For 13 point defects in crystals that contain molybdenum the table gives density of states near the Fermi level and change in volume per atom, each value calculated at the r2SCAN level with VASP.

| crystal | crystal structure | defect | DOS within 0.4 eV of the Fermi level (states/eV per atom) | change in volume (%) |
|---|---|---|---|---|
| WMo2 | CdI2 type | 16.7% Cr | 0.547 | -1.6 |
| WMo6C7 | P-6m2 | 16.7% V | 0.302 | -1.4 |
| TiMoC | I-4m2 | 25% N | 0.632 | -1.3 |
| Mo3Ge | Pm-3n | 12.5% Al | 0.480 | 0.0 |
| Ta2WMoSi8 | Cmm2 | 25% Nb | 0.231 | 0.1 |
| TiMoP2 | Imm2 | As-doped, cell of 36 atoms | 0.280 | 0.7 |
| Mo | bcc | In-doped, cell of 32 atoms | 0.562 | 0.8 |
| VMoC | Cm | 25% Nb, +1% biaxial strain in the (11-20) plane | 0.475 | 1.9 |
| MoSi2C3 | P3m1 | 6.25% In | 0.297 | 2.1 |
| AlMo3C2 | P6_3/mmc | 25% Pb | 0.668 | 2.8 |
| MoP | WC type | Bi-doped, cell of 36 atoms | 0.381 | 3.5 |
| TiNb2MoN4 | P-6m2 | Bi-doped, cell of 32 atoms | 0.509 | 4.0 |
| WMoN2 | P-6m2 | 11.1% Sn | 0.395 | 7.5 |

If you run down the column, AlMo3C2 with 25% Pb has the highest density of states near the Fermi level at 0.668 states/eV per atom, and Ta2WMoSi8 with 25% Nb has the lowest at 0.231 states/eV per atom. As far as this table goes, the change in volume per atom and the density of states near the Fermi level have no clear connection.